## Crystals with the cubic perovskite structure that contain oxygen: density, elastic constant C11 and transverse speed of sound

For 19 crystals with the cubic perovskite structure that contain oxygen, the density, elastic constant C11 and transverse speed of sound were calculated with r2SCAN, using the unnamed code, and the results are collected in the table.

```
crystal  density (g/cm³)  C11 (GPa)  transverse speed of sound (km/s)
CaTiO3              3.95        372                              5.43
CaGeO3              5.13        362                              5.15
SrGeO3              6.29        333                              4.66
BaTiO3              6.08        315                              4.42
AlRuO3              5.93        365                              4.42
BaZrO3              6.18        319                              4.03
AlInO3              6.40        323                              4.00
SrNbO3              5.76        376                              3.95
AlGaO3              5.05        294                              3.88
CaNbO3              4.71        386                              3.86
AlBiO3              8.89        349                              3.83
BaNbO3              6.70        340                              3.80
BaSnO3              7.16        292                              3.79
SrHfO3              7.47        367                              3.78
TiInO3              5.98        317                              3.59
BaTaO3              8.88        370                              3.33
MnHgO3              9.48        325                              3.05
HgReO3             12.05        367                              2.54
NbPbO3              8.65        346                              2.19
```

In most pairs of crystals, the one with the higher density has the lower transverse speed of sound. The tendency does not hold for SrGeO3 compared with CaNbO3. With 6.29 g/cm³ its density is higher than the 4.71 g/cm³ of CaNbO3, while its transverse speed of sound of 4.66 km/s is higher than 3.86 km/s. Likewise, the density of BaTiO3 is higher than that of AlGaO3, with 6.08 g/cm³ against 5.05 g/cm³, while the transverse speed of sound of BaTiO3 is higher, at 4.42 km/s against 3.88 km/s. The series CaNbO3 4.71 g/cm³, SrNbO3 5.76 g/cm³, BaNbO3 6.70 g/cm³ replaces one element by the next one down its group at each step, and the density increases every time. For the 3 crystals that contain calcium, the density averages 4.60 g/cm³. The others average 7.31 g/cm³.